### Table of layer spacing, electron affinity, maximum atomic spin moment and ionisation energy for sheets that contain manganese

The table lists the layer spacing, electron affinity, maximum atomic spin moment and ionisation energy of 6 sheets that contain manganese. All values were calculated with rVV10 in the unnamed plane-wave code.

```
crystal,layer spacing (Å),electron affinity (eV),max. spin moment of an atom (μB),ionisation energy (eV)
MnCl3,5.789,6.233,3.4,6.62
MnSb2F12,8.352,6.790,4.1,7.94
MnFeH4O4,4.601,1.862,4.2,1.89
MnPS3,6.485,5.367,4.3,5.41
MnNiBr2Cl2,6.076,5.696,4.3,5.92
MnZnCl4,5.794,4.739,4.4,6.41
```

In most cases, a larger electron affinity goes with a higher ionisation energy. There may be exceptions. Compare MnPS3 with MnZnCl4. The electron affinity is larger for MnPS3 (5.367 eV) than for MnZnCl4 (4.739 eV). But the ionisation energy of MnPS3 (5.41 eV) is lower than that of MnZnCl4 (6.41 eV). The largest electron affinity belongs to MnSb2F12, with 6.790 eV. The smallest electron affinity belongs to MnFeH4O4, with 1.862 eV.